Crystals of space group P-1: maximum atomic spin moment and band gap on the k-point mesh

The table lists maximum atomic spin moment and band gap on the k-point mesh for 6 crystals of space group P-1, calculated with r2SCAN in VASP 6.6.1. The calculations start from structures that had previously been relaxed with PBE+U. A gap below 0.1 eV counts as zero. The mean atomic mass depends only on the formula of a crystal and is therefore not part of the calculated results.

```json
[
  {"crystal": "Rb2MnCu3F10", "max. spin moment of an atom (μB)": 4.49, "gap on the k-point mesh (eV)": 0.3, "mean atomic mass (u)": 38},
  {"crystal": "MnHg2TeO6", "max. spin moment of an atom (μB)": 4.48, "gap on the k-point mesh (eV)": 0.1, "mean atomic mass (u)": 68},
  {"crystal": "Rb2KFe3O6", "max. spin moment of an atom (μB)": 3.99, "gap on the k-point mesh (eV)": 0.9, "mean atomic mass (u)": 39},
  {"crystal": "Cs2CrGe3O9", "max. spin moment of an atom (μB)": 2.06, "gap on the k-point mesh (eV)": 0.5, "mean atomic mass (u)": 45},
  {"crystal": "Sr2VSbO6", "max. spin moment of an atom (μB)": 1.81, "gap on the k-point mesh (eV)": 0.8, "mean atomic mass (u)": 44},
  {"crystal": "Rb2LaV2O7", "max. spin moment of an atom (μB)": 0.91, "gap on the k-point mesh (eV)": 0.2, "mean atomic mass (u)": 44}
]
```

Of all the entries, Rb2MnCu3F10 reaches the largest maximum atomic spin moment and Rb2LaV2O7 the smallest, with 4.49 μB and 0.91 μB respectively. In this table, mean atomic mass and maximum atomic spin moment show no clear relation to each other.